Table of surface energy and mean nearest-neighbour distance for films that contain oxygen

I calculated surface energy and mean nearest-neighbour distance for 12 films that contain oxygen with SevenNet-0, using SevenNet 0.13.0. The results are collected in the table below.

| crystal | crystal structure | film | surface energy (J/m²) | mean nearest-neighbour distance (Å) |
|---|---|---|---|---|
| BeO(100) | P4_2/mnm | 11.6 Å | 0.8 | 1.59 |
| SnSiO4(001) | P-42_1m | 11.9 Å | 2.0 | 1.85 |
| Nb2O5(100) | C2/m | 19.4 Å | 0.6 | 1.88 |
| Ta2O5(010) | Cmmm | 19.5 Å | 0.6 | 1.94 |
| Mg2Ti3O8(100) | C2/m | 14.6 Å | 0.7 | 1.94 |
| ThZrTiO6(010) | Cm | 5.8 Å | 0.8 | 1.95 |
| LiBiO3(11-20) | R-3c | 5.4 Å | 0.9 | 2.00 |
| ZrHfO4(001) | P2_1/c | 10.7 Å | 1.2 | 2.02 |
| In2O3(10-11) | R-3c | 9.2 Å | 1.3 | 2.08 |
| Nb2CO(11-20) | P-6m2 | 7.5 Å | 1.6 | 2.15 |
| Mg4CdO5(010) | Immm | 4.4 Å | 0.7 | 2.15 |
| CdO(001) | rock salt | 4.8 Å | 0.5 | 2.37 |

Of all the crystals, SnSiO4(001) has the highest surface energy, at 2.0 J/m², and CdO(001) has the lowest, at 0.5 J/m². Comparing the surface energy with the mean nearest-neighbour distance, I find no consistent pattern.